## Volume per atom and maximum zone-centre phonon frequency without LO shift in a set of crystals of space group P-4m2 that contain oxygen

Here are 6 crystals of space group P-4m2 that contain oxygen. The columns show volume per atom and maximum zone-centre phonon frequency without LO shift. These are calculated values. The method is LDA, and the program is CP2K.

| crystal | volume per atom (Å³) | max. phonon at Γ, no LO shift (cm⁻¹) |
|---|---|---|
| Zn3CdO4 | 12.456 | 541 |
| CaZnO2 | 12.460 | 511 |
| ZnCdO2 | 13.484 | 516 |
| Si2SnCO8 | 16.775 | 1249 |
| TiSi2SnO8 | 20.797 | 1165 |
| Pb2SO | 21.508 | 260 |

Among these crystals, Pb2SO has the largest volume per atom. Zn3CdO4 has the smallest one. In this set, the volume per atom does not follow the maximum zone-centre phonon frequency without LO shift in any clear way. Group the crystals by whether they contain zinc. The 3 that do average 12.800 Å³ in volume per atom. The others average 19.693 Å³. Measured volumes are usually a bit larger than those from LDA. Measured densities are correspondingly a bit lower.